# Computed maximum atomic spin moment and gap between filled and empty levels of chlorine-doped crystals

In the following table you will find 6 chlorine-doped crystals together with their maximum atomic spin moment and gap between filled and empty levels. All of these numbers were calculated with r2SCAN+rVV10 in the unnamed code. The crystal structures used here had already been relaxed with r2SCAN.

\begin{tabular}{lrrrr}
\hline
crystal & crystal structure & defect & max. spin moment of an atom (μB) & gap between filled and empty levels (eV) \\
\hline
MnHO2 & P2\_1/c & Cl-doped, cell of 32 atoms & 3.9 & 0.00 \\
CaTiGeO5 & C2/c & Cl-doped, cell of 32 atoms & 0.4 & 0.08 \\
ZnWO4 & P2/c & Cl-doped, cell of 24 atoms & 0.3 & 0.75 \\
MgCu2SiSe4 & Pmn2\_1 & Cl-doped, cell of 32 atoms & 0.3 & 0.67 \\
Cu2ZnSnS4 & Pmn2\_1 & Cl-doped, cell of 32 atoms & 0.2 & 0.12 \\
Na2SO4 & Fddd & Cl-doped, cell of 28 atoms & 0.1 & 1.57 \\
\hline
\end{tabular}

Of all the crystals here, Cl-doped MnHO2 has the largest maximum atomic spin moment (3.9 μB), while Cl-doped Na2SO4 has the smallest (0.1 μB). A larger gap between filled and empty levels usually goes with a smaller maximum atomic spin moment here. Compare Cl-doped ZnWO4 with Cl-doped Cu2ZnSnS4. Although Cl-doped ZnWO4 has the larger gap between filled and empty levels, 0.75 eV against 0.12 eV, its maximum atomic spin moment of 0.3 μB is larger than that of Cl-doped Cu2ZnSnS4, 0.2 μB.